Computed electron affinity and ionisation energy of films that contain bismuth

Let's look at 9 films that contain bismuth. We use Quantum ESPRESSO with PBE to calculate their electron affinity and ionisation energy, and the table sums them up. Before these calculations, we relax the crystal structures with a different method, PBEsol.

| crystal | crystal structure | film | electron affinity (eV) | ionisation energy (eV) |
|---|---|---|---|---|
| TlBiTeSe(11-20) | R3m | 8.7 Å | 3.69 | 4.563 |
| ZrCoBi(110) | half-Heusler | 10.9 Å | 3.84 | 3.977 |
| AgBiPI(11-20) | R3m | 8.1 Å | 4.14 | 4.879 |
| CaMg2Bi2(11-20) | P-3m1 | 9.5 Å | 3.42 | 4.063 |
| Al3BiAs2(100) | I-4m2 | 4.2 Å | 3.55 | 4.584 |
| Cd2BiAs(010) | – | 8 Å, Bi at the surface | 3.76 | 4.046 |
| B3BiSbAs(11-20) | P3m1 | 7.3 Å | 4.38 | 4.587 |
| Bi2SO2(100) | I4/mmm | 7.6 Å | 3.22 | 4.912 |
| BiSb(11-20) | R3m | 11.1 Å | 4.24 | 4.322 |

In this table, electron affinity and ionisation energy don't track each other in any clear way. Bi2SO2(100) has the highest ionisation energy in the table, 4.912 eV, and ZrCoBi(110) has the lowest, 3.977 eV.